# Table of substitution energy, distance to the site's neighbours and maximum atomic spin moment for point defects in crystals that contain nickel

The values in the following table are the substitution energy, distance to the site's neighbours and maximum atomic spin moment of 8 point defects in crystals that contain nickel. I obtained them from PBEsol calculations carried out in the unnamed code.

```
crystal   crystal structure                      defect  substitution energy (eV)  mean distance to neighbours (Å)  max. spin moment of an atom (μB)
FeNiPt2              P4/mmm  Co-doped, cell of 32 atoms                      0.53                           2.6491                              3.17
MnNi3            Cu3Au type  Ti-doped, cell of 32 atoms                     −1.56                           2.4927                              3.14
FeNi3            Cu3Au type  Cu-doped, cell of 32 atoms                      0.38                           2.4815                              2.87
Ni3Pt            Cu3Au type  Fe-doped, cell of 32 atoms                     −0.39                           2.5441                              2.87
Fe8Co3Ni              Pm-3m  As-doped, cell of 24 atoms                     −1.66                           2.3549                              2.70
MnNiP                 P-62m  As-doped, cell of 27 atoms                      1.10                           2.4310                              2.23
Ti3Ni13               P-6m2  Fe-doped, cell of 48 atoms                      0.69                           2.5082                              1.91
Ni2SiO4              spinel  Pt-doped, cell of 28 atoms                      3.24                           2.2112                              1.58
```

Of the crystals listed, Co-doped FeNiPt2 has the largest distance to the site's neighbours, 2.6491 Å, and Pt-doped Ni2SiO4 the smallest, 2.2112 Å. Where one crystal has a larger maximum atomic spin moment than another, its distance to the site's neighbours is usually larger too. The tendency does not hold for Cu-doped FeNi3 and Fe-doped Ti3Ni13: with 2.87 μB the maximum atomic spin moment of Cu-doped FeNi3 is larger than the 1.91 μB of Fe-doped Ti3Ni13, while the distance to the site's neighbours of Cu-doped FeNi3, 2.4815 Å, is smaller than that of Fe-doped Ti3Ni13, 2.5082 Å.

All defects here are neutral. Their energies refer to atoms exchanged with the pure elements.